Point defects in crystals that contain oxygen and their distance to the site's neighbours and change in volume per atom

Calculated values of distance to the site's neighbours and change in volume per atom are reported here for 10 point defects in crystals that contain oxygen. They were obtained with VASP at the HSE06 level.

```
crystal  crystal structure                      defect  mean distance to neighbours (Å)  change in volume (%)
Li3PO4              Pmn2_1   N-doped, cell of 32 atoms                           1.6187                   1.1
WO3                 P4/nmm                    12.5% Ti                           1.8989                   0.0
PbTiO3                P4mm                       25% V                           1.9043                   0.9
TiO2              I4_1/amd                      25% Pd                           1.9736                   0.8
ZrO2              P4_2/nmc  Pb-doped, cell of 24 atoms                           2.0839                   1.9
HfO2              P4_2/nmc  Ce-doped, cell of 24 atoms                           2.2377                   2.7
YGaO3               P6_3cm  Pb-doped, cell of 30 atoms                           2.2565                   4.1
SnO2                rutile                    12.5% Se                           2.4856                  14.3
SrSiO3    cubic perovskite  Ba-doped, cell of 40 atoms                           2.6349                   1.3
La2O3                P-3m1  Si-doped, cell of 30 atoms                           2.9637                   4.8
```

There is a broad tendency for the change in volume per atom to increase with the distance to the site's neighbours: entries with a larger distance to the site's neighbours mostly show a larger change in volume per atom. TiO2 with 25% Pd and N-doped Li3PO4 provide a counterexample. The distance to the site's neighbours of TiO2 with 25% Pd is larger (1.9736 Å against 1.6187 Å), but the change in volume per atom of TiO2 with 25% Pd is smaller (0.8 % against 1.1 %). SnO2 with 12.5% Se shows the largest change in volume per atom of all entries, 14.3 %. At the other end of the range lies WO3 with 12.5% Ti, with 0.0 %.